Calculated elastic constant C12, shear modulus and longitudinal speed of sound for crystals of space group P6_3/mmc

For this exercise we calculated the elastic constant C12, shear modulus and longitudinal speed of sound of 12 crystals of space group P6_3/mmc with PBEsol, using Quantum ESPRESSO 7.5, and collected the results in the table. Unlike the other values, the mean atomic mass needs no calculation beyond the formula.

| crystal | C12 (GPa) | mean atomic mass (u) | shear modulus (GPa) | longitudinal speed of sound (km/s) |
|---|---|---|---|---|
| C | 105.78 | 12 | 535.1 | 18.116 |
| CaMoN2 | 153.53 | 41 | 162.7 | 8.567 |
| Nb2AsC | 116.96 | 68 | 132.5 | 7.045 |
| NaTaO2 | 113.20 | 59 | 114.0 | 5.934 |
| KNbS2 | 51.53 | 49 | 50.5 | 5.910 |
| LiTaO2 | 119.27 | 55 | 115.3 | 5.799 |
| ZrOs2 | 218.43 | 157 | 97.9 | 5.113 |
| NaNbSe2 | 40.22 | 68 | 42.8 | 4.683 |
| Ag | 107.85 | 108 | 35.8 | 3.960 |
| SrAuSb | 62.85 | 135 | 30.9 | 3.416 |
| NaAuSe | 93.18 | 100 | 11.4 | 2.789 |
| NaAuTe | 72.73 | 116 | 13.1 | 2.698 |

The shear modulus is highest for C, at 535.1 GPa, and lowest for NaAuSe, at 11.4 GPa. In most cases, the crystal with the higher longitudinal speed of sound also has the higher shear modulus. The tendency does not hold for NaTaO2 and LiTaO2. The longitudinal speed of sound of NaTaO2 is higher, 5.934 km/s against 5.799 km/s, but its shear modulus, 114.0 GPa, is lower than that of LiTaO2, 115.3 GPa. If we take only the 3 crystals that contain gold, we find a mean shear modulus of 18.5 GPa, compared with 143.0 GPa for all others.